Shortest interatomic distance and density of crystals of two elements

The table lists 15 crystals of two elements together with their shortest interatomic distance and density, as calculated with PBEsol in the unnamed code. The mean atomic mass is given by the formula of each crystal and is not an output of the calculations.

| crystal | structure | shortest distance (Å) | mean atomic mass (u) | density (g/cm³) |
|---|---|---|---|---|
| TiPt3 | P6_3/mmc | 2.75 | 158 | 17.7 |
| Co7W6 | R-3m | 2.35 | 117 | 15.6 |
| CaIr2 | cubic Laves | 2.65 | 142 | 13.4 |
| FeRh | CsCl type | 2.57 | 79 | 10.1 |
| HfO2 | rutile | 2.08 | 70 | 9.3 |
| Cu3Ge | Pmmn | 2.55 | 66 | 8.9 |
| TiTe2 | CdI2 type | 2.71 | 101 | 7.1 |
| SrPb | Cmcm | 3.09 | 147 | 6.9 |
| ZrO2 | P4_2/nmc | 2.07 | 41 | 6.2 |
| LaP | CsCl type | 3.11 | 85 | 6.1 |
| CeO2 | CdI2 type | 2.25 | 57 | 6.0 |
| MoS2 | fluorite | 2.53 | 53 | 5.3 |
| SrO | rock salt | 2.56 | 52 | 5.1 |
| Rb3P | Fm-3m | 3.56 | 72 | 3.4 |
| SiO2 | I4/mmm | 1.61 | 20 | 1.9 |

On the whole, the density follows the mean atomic mass upward, although some crystals may not fit the trend. Rb3P and ZrO2 go against this. The mean atomic mass of Rb3P is higher (72 u versus 41 u), but its density, 3.4 g/cm³, is lower than the 6.2 g/cm³ of ZrO2. In Rb3P the atoms are heavier than in ZrO2, but they also take up more space, 34.6 Å³ versus 11.1 Å³ per atom. Because density is mass divided by volume, this larger volume is what makes Rb3P the less dense one. The same happens with SrPb and FeRh. At 147 u, SrPb has the higher mean atomic mass (79 u for FeRh), and still its density of 6.9 g/cm³ is lower than the 10.1 g/cm³ found for FeRh. SrPb has the heavier atoms, yet it is the less dense of the two. The reason is that its atoms take up more room, with a volume per atom of 35.4 Å³ against 13.0 Å³ for FeRh. The density is highest for TiPt3 and lowest for SiO2, with values of 17.7 g/cm³ and 1.9 g/cm³.